Computed band gap, ionisation energy and electron affinity of films that contain sulfur

Below are the band gap, ionisation energy and electron affinity of 9 films that contain sulfur. These were computed, not measured. We used r2SCAN+D3(BJ) as run in VASP. We did not relax the structures here. That had been done earlier with PBEsol.

| crystal | crystal structure | film | band gap (eV) | ionisation energy (eV) | electron affinity (eV) |
|---|---|---|---|---|---|
| Bi2SO2(101) | I4/mmm | 3.6 Å | 2.154 | 5.3 | 3.179 |
| NaBiS2(11-20) | R-3m | 8.0 Å | 2.115 | 4.9 | 2.804 |
| CdHgTeS(11-20) | P3m1 | 8.7 Å | 1.367 | 5.7 | 4.335 |
| Al2CS(11-20) | P3m1 | 8.6 Å | 1.658 | 4.8 | 3.178 |
| MgS(110) | rock salt | 7.3 Å | 2.390 | 5.4 | 3.045 |
| BaSeS3(001) | P2_1/m | 20.4 Å | 1.289 | 5.1 | 3.858 |
| Be2Cd3TeS4(100) | I-4m2 | 5.8 Å | 0.184 | 4.2 | 4.033 |
| Zn5TeSe2S2(100) | Imm2 | 6.0 Å | 1.795 | 5.4 | 3.580 |
| Zn2TeS(11-20) | P3m1 | 8.1 Å | 2.481 | 5.7 | 3.233 |

A larger band gap generally went with a smaller electron affinity. This was a tendency, not a strict rule. Compare Zn2TeS(11-20) with NaBiS2(11-20). The band gap of Zn2TeS(11-20) was 2.481 eV, that of NaBiS2(11-20) was 2.115 eV. The electron affinity came to 3.233 eV and 2.804 eV. So the electron affinity of Zn2TeS(11-20) was larger, against the tendency.